# Crystals of space group Fm-3m: bulk modulus, mean nearest-neighbour distance and maximum zone-centre phonon frequency without LO shift

For each of 10 crystals of space group Fm-3m, the table gives bulk modulus, mean nearest-neighbour distance and maximum zone-centre phonon frequency without LO shift. Values are results of PBE calculations carried out with the unnamed code.

| crystal | bulk modulus (GPa) | mean nearest-neighbour distance (Å) | max. phonon at Γ, no LO shift (cm⁻¹) |
|---|---|---|---|
| CaLaAl2O6 | 175.39 | 2.049 | 755 |
| K2TaAsO6 | 173.43 | 2.068 | 812 |
| CaLaTi2O6 | 180.53 | 2.122 | 777 |
| TaAlPb2O6 | 171.68 | 2.126 | 792 |
| Ba2TaAlO6 | 160.34 | 2.165 | 751 |
| KHf2TiO6 | 157.74 | 2.225 | 869 |
| Lu2Sc6CN | 77.44 | 2.501 | 321 |
| NiCu6Pt | 161.50 | 2.596 | 256 |
| Rb2TaCl6 | 10.04 | 2.694 | 328 |
| NiAu7 | 145.34 | 2.894 | 159 |

A larger mean nearest-neighbour distance mostly goes with a lower bulk modulus in this set. The tendency does not hold for NiCu6Pt compared with KHf2TiO6. With a larger mean nearest-neighbour distance (2.596 Å, against 2.225 Å for KHf2TiO6), NiCu6Pt has a higher bulk modulus, 161.50 GPa against 157.74 GPa.

CaLaTi2O6 has the highest bulk modulus in this set (180.53 GPa). The lowest value is that of Rb2TaCl6 (10.04 GPa). The 6 crystals that contain oxygen have a mean bulk modulus of 169.85 GPa. For the others the mean is 98.58 GPa.